The table below lists the minimum optical phonon frequency, density and shear modulus of 12 crystals of space group Cm, all calculated with PBEsol in VASP.

```
crystal,min. optical phonon at Γ (cm⁻¹),density (g/cm³),shear modulus (GPa)
Mg2TiSiO6,115.05,3.38,62
Al3Ga2As2P3,76.18,3.61,45
Al5SbAs3P,60.99,3.61,38
ScAl2GaN4,171.86,4.02,79
Mg2ZnHgS4,35.50,4.11,20
Rb2IBrO6,59.37,4.43,16
Al2GaIn3As3P3,56.97,4.52,36
Ga2Se2S,43.52,4.70,21
Zn3CdSe4,39.02,5.44,23
Ga3In2As5,47.80,5.45,35
GaSb3P4,65.63,5.47,29
HfPt2TeSe5,53.21,8.66,19
```

There is a clear tendency here: where the minimum optical phonon frequency is higher, the shear modulus is usually higher too. A departure from this is found for Rb2IBrO6 and Zn3CdSe4. Although the minimum optical phonon frequency of Rb2IBrO6 is higher (59.37 cm⁻¹ versus 39.02 cm⁻¹), its shear modulus is lower (16 GPa versus 23 GPa). Likewise, compare GaSb3P4 with Al2GaIn3As3P3. Although GaSb3P4 has the higher minimum optical phonon frequency of the two (65.63 cm⁻¹ against 56.97 cm⁻¹), its shear modulus is lower (29 GPa against 36 GPa). Some of the crystals in this list exist only on paper. Calculations of this kind do not settle whether all of them can be made.